# Crystals of space group Im-3m and their calculated maximum zone-centre phonon frequency without LO shift, lattice parameter a and density

For this part of the work we calculated the maximum zone-centre phonon frequency without LO shift, lattice parameter a and density of 8 crystals of space group Im-3m, using EAM as implemented in LAMMPS, and the results are collected in the table below.

| crystal | max. phonon at Γ, no LO shift (cm⁻¹) | a (Å) | density (g/cm³) |
|---|---|---|---|
| TaAu7 | 124 | 6.557 | 18.38 |
| Au7Mo | 154 | 6.501 | 17.83 |
| Ta5W3 | 194 | 6.485 | 17.73 |
| CoW7 | 244 | 6.290 | 17.96 |
| Fe5Mo3 | 300 | 5.944 | 8.97 |
| Fe4Co3Ni | 319 | 5.673 | 8.35 |
| Fe4Co3Pd | 322 | 5.740 | 8.89 |
| Fe4Co3Pt | 322 | 5.673 | 10.83 |

The table suggests that a higher maximum zone-centre phonon frequency without LO shift goes, more often than not, with a smaller lattice parameter a. Against this trend, Fe4Co3Pd combines a higher maximum zone-centre phonon frequency without LO shift than Fe4Co3Ni (322 cm⁻¹ versus 319 cm⁻¹) with a lattice parameter a that is larger (5.740 Å versus 5.673 Å).